Each row is one of 15 crystals that contain nitrogen, and the columns give the elastic constant C44, volume per atom, bulk modulus and shear modulus. The numbers are calculated, using LDA as implemented in SIESTA.

| crystal | C44 (GPa) | volume per atom (Å³) | bulk modulus (GPa) | shear modulus (GPa) |
|---|---|---|---|---|
| CrN (rock salt) | 69.66 | 8.02 | 325 | 112.33 |
| AlBN2 (P3m1) | 128.60 | 8.02 | 266 | 159.93 |
| Co3N4 (Fd-3m) | 80.21 | 8.39 | 330 | 72.86 |
| BN (R3m) | 8.06 | 8.44 | 152 | 102.71 |
| B2PN (P-4m2) | 258.45 | 8.49 | 237 | 222.61 |
| VWN2 (P-3m1) | 301.36 | 9.07 | 401 | 252.31 |
| NbVN2 (P-3m1) | 296.96 | 9.42 | 356 | 216.81 |
| TaN (NiAs type) | 245.21 | 10.23 | 384 | 243.71 |
| Si3N4 (P6_3/m) | 97.24 | 10.30 | 246 | 120.39 |
| HfN (NiAs type) | 140.11 | 11.14 | 298 | 179.52 |
| ZrHf3N4 (Pm-3m) | 130.45 | 11.23 | 302 | 179.65 |
| AlBAsN (R3m) | 74.35 | 12.18 | 156 | 108.75 |
| Pt2NCl (P-4m2) | 2.24 | 14.65 | 164 | 16.75 |
| Hf3N4 (I-43d) | 45.39 | 14.78 | 130 | 16.64 |
| InBSbN (R3m) | 34.30 | 16.87 | 101 | 50.18 |

The shear modulus is highest for VWN2 (252.31 GPa) and lowest for Hf3N4 (16.64 GPa). The shear modulus and the elastic constant C44 mostly go up together here. Where the shear modulus is higher, the elastic constant C44 is usually higher too. One pair that breaks the pattern is CrN and Co3N4. The shear modulus of CrN is 112.33 GPa and that of Co3N4 is 72.86 GPa, yet the elastic constant C44 of CrN, 69.66 GPa, is lower than the 80.21 GPa of Co3N4. Comparing BN with Hf3N4 likewise goes against the trend. With 102.71 GPa, BN has a higher shear modulus than Hf3N4 at 16.64 GPa, but BN ends up with an elastic constant C44 of 8.06 GPa, which is lower than the 45.39 GPa we get for Hf3N4.